For 7 crystals of space group P-3m1, we calculated the Sommerfeld coefficient, quasiparticle mass enhancement and maximum lasting d-shell moment with PBEsol+DMFT, running w2dynamics. Here is what came out. Before these calculations, we relaxed all structures with rVV10. The DMFT results are for the paramagnetic state at 600 K. The mean atomic mass in the table follows from the formula alone, so no calculation was needed for it.

| crystal | mean atomic mass (u) | Sommerfeld coefficient γ (mJ/(K²·mol of atoms)) | mass enhancement | max. lasting moment of a d shell (μB) |
|---|---|---|---|---|
| Ga2CuS4 | 47.3 | 0.95 | 1.1 | 0.08 |
| TiVS4 | 37.8 | 3.14 | 1.6 | 0.63 |
| HfVS4 | 59.6 | 5.62 | 1.8 | 0.89 |
| ZrVS4 | 45.1 | 6.12 | 1.8 | 0.93 |
| VSnS4 | 49.6 | 6.53 | 1.9 | 0.95 |
| HfVSe4 | 90.9 | 5.39 | 2.0 | 1.10 |
| HfVSe2S2 | 75.2 | 7.66 | 2.0 | 1.14 |

Where the quasiparticle mass enhancement is larger, the maximum lasting d-shell moment is usually larger too. The series TiVS4 0.63 μB, ZrVS4 0.93 μB, HfVS4 0.89 μB changes one element down a group, but the maximum lasting d-shell moment goes up at some steps and down at others. Splitting the table, we find a mean maximum lasting d-shell moment of 1.04 μB for the 3 crystals that contain hafnium and 0.65 μB for the others. At the top end of the maximum lasting d-shell moment column is HfVSe2S2 (1.14 μB), and at the bottom end is Ga2CuS4 (0.08 μB).